**Mean nearest-neighbour distance, shear modulus and transverse speed of sound of crystals that contain copper**

For 11 crystals that contain copper, the mean nearest-neighbour distance, shear modulus and transverse speed of sound given below were calculated with PET-OMAD-S+D3(BJ), using UPET.

| crystal | structure | mean nearest-neighbour distance (Å) | shear modulus (GPa) | transverse speed of sound (km/s) |
|---|---|---|---|---|
| CuCl | zinc blende | 2.26 | 7 | 1.23 |
| Cu4BrCl3 | P-43m | 2.28 | 8 | 1.31 |
| CuBr | zinc blende | 2.39 | 9 | 1.24 |
| Cu2BrCl | P-4m2 | 2.29 | 9 | 1.35 |
| Cu4Br3Cl | P-43m | 2.31 | 10 | 1.33 |
| InCuTe2 | I-42d | 2.59 | 18 | 1.68 |
| In2Cu2SeS3 | C2 | 2.32 | 21 | 1.99 |
| ZnCu2SnSe2S2 | P1 | 2.30 | 25 | 2.14 |
| Zn2Cu4SiGeSe8 | Amm2 | 2.34 | 27 | 2.19 |
| InCuW2O8 | P2 | 1.89 | 50 | 2.48 |
| AlCuSi2N4 | I-4 | 1.80 | 113 | 5.10 |

The shear modulus ranges from 7 GPa for CuCl to 113 GPa for AlCuSi2N4. Where the transverse speed of sound is higher, the shear modulus is mostly higher too. Cu4BrCl3 and CuBr are one exception. Cu4BrCl3 has the higher transverse speed of sound of the two, 1.31 km/s compared with 1.24 km/s, while its shear modulus, 8 GPa, is lower than that of CuBr, 9 GPa. For the 4 crystals that contain chlorine, the shear modulus averages 8 GPa. The remaining crystals average 38 GPa. Such results leave open whether every crystal listed can be synthesized. Several are hypothetical structures.